### Crystals that contain silicon and their Fermi velocity and density of states near the Fermi level

For 11 crystals that contain silicon, the Fermi velocity and density of states near the Fermi level were calculated with PW91, using SIESTA 5.4.2. The results are given in the following table. The atomic positions and cell shapes were taken from an earlier relaxation with PBEsol.

```
crystal	structure	mean Fermi velocity (×10⁵ m/s)	DOS within 0.2 eV of the Fermi level (states/eV per atom)
PdWSi	half-Heusler	2.3	1.71
VRuSi	half-Heusler	2.3	1.49
VNiSi	half-Heusler	1.4	1.27
PtWSi	half-Heusler	2.9	1.15
TiSi2	fluorite	3.6	1.08
TiVSi	half-Heusler	3.5	0.98
TiSi2	I4/mmm	4.4	0.76
VPtSi	half-Heusler	1.7	0.76
WMoSi	half-Heusler	5.1	0.71
MnCo2Si	Heusler	5.3	0.29
SiC	WC type	10.8	0.29
```

A tendency was apparent for the density of states near the Fermi level to be lower in crystals whose Fermi velocity was higher. This did not hold for PtWSi and VPtSi. The Fermi velocity of PtWSi, 2.9 ×10⁵ m/s, exceeded that of VPtSi, 1.7 ×10⁵ m/s, but the density of states near the Fermi level of PtWSi was higher, at 1.15 states/eV per atom against 0.76 states/eV per atom.